### Calculated electron affinity, ionisation energy and minimum direct gap of films with (110) faces

This entry collects the electron affinity, ionisation energy and minimum direct gap of 12 films with (110) faces. The values are results of PBE calculations performed with PySCF 2.15.1. Before these calculations, the structures were relaxed with a different method, LDA.

| crystal | crystal structure | film | electron affinity (eV) | ionisation energy (eV) | minimum direct gap (eV) |
|---|---|---|---|---|---|
| CsAg2Cl3(110) | – | 8 Å, Ag at the surface | 6.394 | 6.98 | 0.650 |
| CsTl2Cl3(110) | – | 8 Å, Tl at the surface | 3.762 | 6.07 | 2.714 |
| SnS2(110) | I-42d | 5.7 Å | 3.977 | 5.79 | 1.886 |
| CsRb2Cl3(110) | – | 8 Å, Rb at the surface | 1.276 | 5.58 | 4.305 |
| AgInTe2(110) | I-42d | 4.5 Å | 3.759 | 5.38 | 1.663 |
| CsCl(110) | – | 8 Å, Cs at the surface | 0.804 | 5.35 | 4.549 |
| InAs(110) | zinc blende | 4.3 Å | 3.401 | 4.94 | 1.676 |
| In5Sb3P2(110) | – | 11 Å, P at the surface | 4.323 | 4.71 | 0.387 |
| PbSe(110) | rock salt | 4.4 Å | 3.178 | 4.66 | 1.723 |
| In5Sb3As2(110) | – | 11 Å, As at the surface | 3.953 | 4.49 | 0.541 |
| InSb(110) | – | 11 Å, Sb at the surface | 3.861 | 4.44 | 0.726 |
| In5Bi2Sb3(110) | – | 11 Å, Bi at the surface | 3.569 | 4.09 | 0.587 |

Taken as a whole, the table shows a smaller electron affinity for crystals whose minimum direct gap is larger. Compare SnS2(110) and In5Bi2Sb3(110): the minimum direct gap is larger for SnS2(110) (1.886 eV against 0.587 eV), whereas the electron affinity of SnS2(110) is larger (3.977 eV against 3.569 eV). This does not follow the tendency. The largest electron affinity in the table belongs to CsAg2Cl3(110) (6.394 eV). The smallest is that of CsCl(110) (0.804 eV).